This table covers 11 crystals of space group Pmm2. The columns give minimum optical phonon frequency, Young's modulus and density, calculated with SevenNet-0 using SevenNet 0.13.0.

| crystal | min. optical phonon at Γ (cm⁻¹) | Young's modulus (GPa) | density (g/cm³) |
|---|---|---|---|
| FeCoNi2 | 81 | 129.64 | 8.73 |
| LiMn2InO4 | 73 | 136.21 | 5.44 |
| SrTi2PbO6 | 70 | 92.30 | 5.75 |
| Fe2CoNi | 70 | 131.89 | 8.39 |
| TaNbP2 | 63 | 188.27 | 8.67 |
| RuW2MoC4 | 54 | 223.00 | 12.15 |
| Si5Ge6Sn | 52 | 67.71 | 4.20 |
| Li3Ag3Sn2 | 46 | 33.59 | 6.54 |
| K2Al2TeSO2 | 18 | 25.40 | 2.95 |
| ZnHg2PbTe4 | 17 | 20.30 | 6.59 |
| CsLaAl2Ge2 | 16 | 36.32 | 4.78 |

The Young's modulus and the minimum optical phonon frequency tend to rise together. The tendency does not hold for RuW2MoC4 and FeCoNi2. RuW2MoC4 has a higher Young's modulus (223.00 GPa vs. 129.64 GPa). Its minimum optical phonon frequency is nonetheless lower (54 cm⁻¹ vs. 81 cm⁻¹). CsLaAl2Ge2 and K2Al2TeSO2 are another exception. CsLaAl2Ge2 has the higher Young's modulus, at 36.32 GPa against 25.40 GPa. Yet its minimum optical phonon frequency is lower, at 16 cm⁻¹ against 18 cm⁻¹. These results do not tell us whether every crystal here can be made. Some of them exist only on paper.